This table holds calculated formation energy, mean nearest-neighbour distance and minimum optical phonon frequency for 9 crystals that contain tin. The method was SevenNet-l3i5, and the program was SevenNet. The mean atomic mass is not a calculated result. It follows from the formula.

```
crystal             formation energy (eV/atom)  mean atomic mass (u)  mean nearest-neighbour distance (Å)  min. optical phonon at Γ (cm⁻¹)
CaLaSn2O6 (R32)                          -2.25                    51                               2.1905                           -119.4
Sc2CdSnO6 (P-6m2)                        -2.21                    42                               2.0663                           -202.3
TiSnPb2O6 (R3m)                          -1.83                    68                               2.1035                            -73.5
Na2SnPbO4 (P-6m2)                        -1.33                    54                               2.1928                             55.5
Sr2ZrSnO6 (Pmna)                         -2.73                    48                               2.1833                            -72.9
CaZrAu2Sn2 (R3m)                         -0.65                   127                               2.8240                             46.2
HfSnPb2O6 (I4mm)                         -1.98                    81                               2.1713                            -84.7
Ca6GeSnO2 (P4/mmm)                       -1.60                    46                               2.5943                             54.8
CsLaSn2O6 (I-42m)                        -1.94                    61                               2.2376                           -115.5
```

The minimum optical phonon frequency spans from -202.3 cm⁻¹ for Sc2CdSnO6 to 55.5 cm⁻¹ for Na2SnPbO4. In most cases, where the minimum optical phonon frequency is higher, the formation energy is higher. Not all pairs follow the trend. Sr2ZrSnO6 has a higher minimum optical phonon frequency than CsLaSn2O6 (-72.9 cm⁻¹ vs. -115.5 cm⁻¹). Its formation energy is lower, though: -2.73 eV/atom vs. -1.94 eV/atom. The minimum optical phonon frequency hardly separates TiSnPb2O6 (-73.5 cm⁻¹) from Sr2ZrSnO6 (-72.9 cm⁻¹). The formation energy does, at -1.83 eV/atom and -2.73 eV/atom. Where a frequency below is negative, it is imaginary. In that case the structure does not hold in this form.